Minimum optical phonon frequency, band gap and maximum zone-centre phonon frequency without LO shift of crystals that contain chlorine

What the table holds is the minimum optical phonon frequency, band gap and maximum zone-centre phonon frequency without LO shift of 9 crystals that contain chlorine, and every value comes from an r2SCAN+rVV10 calculation run in VASP 6.6.1.

```
crystal          min. optical phonon at Γ (cm⁻¹)  band gap (eV)  max. phonon at Γ, no LO shift (cm⁻¹)
AlClO (Pmmn)                               131.5           6.71                                   827
SiHCl2 (P2_1/c)                             34.9           4.98                                  2267
HfNCl (R-3m)                               110.2           2.48                                   643
AuCl (P4_2/ncm)                             28.6           2.12                                   340
BiTeCl (P6_3mc)                             19.9           1.49                                   196
ScInAsCl (R3m)                              45.8           1.46                                   376
Ag2ReCl6 (R-3)                              18.6           1.30                                   354
PdCl2 (C2/m)                                52.0           0.75                                   323
FeCl2 (R-3m)                               159.2           0.00                                   278
```

Most of the time, the crystal with the larger band gap is also the one with the higher maximum zone-centre phonon frequency without LO shift. One exception is AuCl against ScInAsCl: AuCl has the larger band gap (2.12 eV against 1.46 eV), yet its maximum zone-centre phonon frequency without LO shift is lower, 340 cm⁻¹ against 376 cm⁻¹. If you put BiTeCl next to Ag2ReCl6, you see the tendency fail again. The band gap of BiTeCl is larger (1.49 eV against 1.30 eV), but its maximum zone-centre phonon frequency without LO shift (196 cm⁻¹) is lower than that of Ag2ReCl6 (354 cm⁻¹).